Calculated density and mean nearest-neighbour distance of crystals that contain nickel

For 17 crystals that contain nickel, the table gives density and mean nearest-neighbour distance as calculated with PET-OMat-S in UPET 0.3.1. The mean atomic mass is not a calculated result but follows from the formula.

\begin{tabular}{lrrrr}
\hline
crystal & structure & density (g/cm³) & mean nearest-neighbour distance (Å) & mean atomic mass (u) \\
\hline
FeCoNi2B4 & Pmm2 & 7.206 & 1.952 & 34.4 \\
La2AlNiO6 & P4/mmm & 6.773 & 2.063 & 45.9 \\
Co2NiPd2Si10 & Immm & 5.249 & 2.344 & 44.7 \\
Ni3Pt5Si6Ge2 & Pm & 10.424 & 2.380 & 91.6 \\
Ni3PdRu4Si4 & Pm & 8.754 & 2.382 & 66.6 \\
AlNi6Si & P4/mmm & 7.711 & 2.468 & 50.9 \\
MnFe2Co3Ni2 & Pmmm & 8.592 & 2.479 & 57.6 \\
Fe3CoNi2 & C2/m & 8.460 & 2.492 & 57.3 \\
In2Ni2Cu & P3m1 & 8.333 & 2.514 & 82.1 \\
Al4CoNiRh2 & P4/mmm & 7.005 & 2.542 & 53.9 \\
Ni2CuSn & P3m1 & 9.304 & 2.558 & 74.9 \\
FeNi7Pt6 & P4/mmm & 14.853 & 2.563 & 116.9 \\
CoNi2Pd3 & Amm2 & 10.302 & 2.579 & 82.6 \\
Ni2CuAgSn4 & P2/m & 8.193 & 2.605 & 95.5 \\
Al2Ni3Ag3 & Pmm2 & 8.123 & 2.629 & 69.2 \\
Ti6CoNi2W3 & Cmmm & 9.493 & 2.654 & 84.6 \\
NiAg2Sn & P3m1 & 9.030 & 2.688 & 98.3 \\
\hline
\end{tabular}

Of all entries, NiAg2Sn has the largest mean nearest-neighbour distance (2.688 Å) and FeCoNi2B4 the smallest (1.952 Å). As a rule, where the mean nearest-neighbour distance is larger, the mean atomic mass is higher too. Compare Al4CoNiRh2 with Ni3Pt5Si6Ge2: mean nearest-neighbour distance 2.542 Å against 2.380 Å, mean atomic mass 53.9 u against 91.6 u. The mean nearest-neighbour distance of Al4CoNiRh2 is larger, and still its mean atomic mass is lower. For Al4CoNiRh2, mean nearest-neighbour distance 2.542 Å and mean atomic mass 53.9 u, for FeNi7Pt6, 2.563 Å and 116.9 u: close in mean nearest-neighbour distance, clearly apart in mean atomic mass.